### Values of change in volume per atom, substitution energy and distance to the site's neighbours in a set of lead-doped crystals

All entries in the table come from r2SCAN calculations in GPAW and give the change in volume per atom, substitution energy and distance to the site's neighbours of 10 lead-doped crystals.

```json
[
  {"crystal": "YBiO4", "crystal structure": "I4_1/amd", "defect": "Pb-doped, cell of 24 atoms", "change in volume (%)": 0.24, "substitution energy (eV)": 7.86, "mean distance to neighbours (Å)": 2.38},
  {"crystal": "TaB2", "crystal structure": "P6/mmm", "defect": "Pb-doped, cell of 24 atoms", "change in volume (%)": 5.83, "substitution energy (eV)": 8.47, "mean distance to neighbours (Å)": 2.58},
  {"crystal": "ScCuTeS", "crystal structure": "Pmm2", "defect": "Pb-doped, cell of 32 atoms", "change in volume (%)": 4.01, "substitution energy (eV)": 4.25, "mean distance to neighbours (Å)": 2.70},
  {"crystal": "GaAlAs2", "crystal structure": "P3m1", "defect": "Pb-doped, cell of 48 atoms", "change in volume (%)": 1.82, "substitution energy (eV)": 2.28, "mean distance to neighbours (Å)": 2.72},
  {"crystal": "Hf2SiAs3", "crystal structure": "P-4m2", "defect": "Pb-doped, cell of 24 atoms", "change in volume (%)": 2.49, "substitution energy (eV)": 2.18, "mean distance to neighbours (Å)": 2.80},
  {"crystal": "Al4GaSb2As3", "crystal structure": "Imm2", "defect": "Pb-doped, cell of 30 atoms", "change in volume (%)": 2.65, "substitution energy (eV)": 1.76, "mean distance to neighbours (Å)": 2.82},
  {"crystal": "WMoSi3Ge", "crystal structure": "P4mm", "defect": "Pb-doped, cell of 24 atoms", "change in volume (%)": 6.10, "substitution energy (eV)": 7.94, "mean distance to neighbours (Å)": 2.83},
  {"crystal": "AlGaSbAs", "crystal structure": "R3m", "defect": "Pb-doped, cell of 28 atoms", "change in volume (%)": 2.86, "substitution energy (eV)": 1.51, "mean distance to neighbours (Å)": 2.85},
  {"crystal": "Ta2Al5Ag", "crystal structure": "P4/mmm", "defect": "Pb-doped, cell of 32 atoms", "change in volume (%)": 1.06, "substitution energy (eV)": -0.46, "mean distance to neighbours (Å)": 2.90},
  {"crystal": "GaCuTe2", "crystal structure": "I-42d", "defect": "Pb-doped, cell of 32 atoms", "change in volume (%)": 2.63, "substitution energy (eV)": 1.18, "mean distance to neighbours (Å)": 2.96}
]
```

In most cases, the larger the distance to the site's neighbours, the lower the substitution energy. Compared with Pb-doped GaAlAs2, Pb-doped WMoSi3Ge has a larger distance to the site's neighbours (2.83 Å versus 2.72 Å) and yet a higher substitution energy (7.94 eV versus 2.28 eV). Averaged over the 4 crystals that contain aluminium, the substitution energy is 1.27 eV, against 5.31 eV for the rest. The distance to the site's neighbours of Pb-doped WMoSi3Ge (2.83 Å) is close to that of Pb-doped AlGaSbAs (2.85 Å), yet their substitution energy values differ clearly (7.94 eV and 1.51 eV).